7 crystals of space group Fd-3m were calculated with PBEsol in VASP. The table gives their static permittivity and lattice parameter a.

```
crystal,static relative permittivity,a (Å)
Y2Hf2O7,36,10.3864
In2Ge2O7,20,9.7659
AlH3,8,9.0126
SnO2,7,8.8444
TiO2,7,8.3439
GeO2,6,7.9378
SiO2,4,7.4365
```

A higher static permittivity tends to go with a larger lattice parameter a in this set. Going down the group gives a static permittivity that grows at each step: SiO2 4, GeO2 6, SnO2 7. The static permittivity is highest for Y2Hf2O7 at 36 and lowest for SiO2 at 4.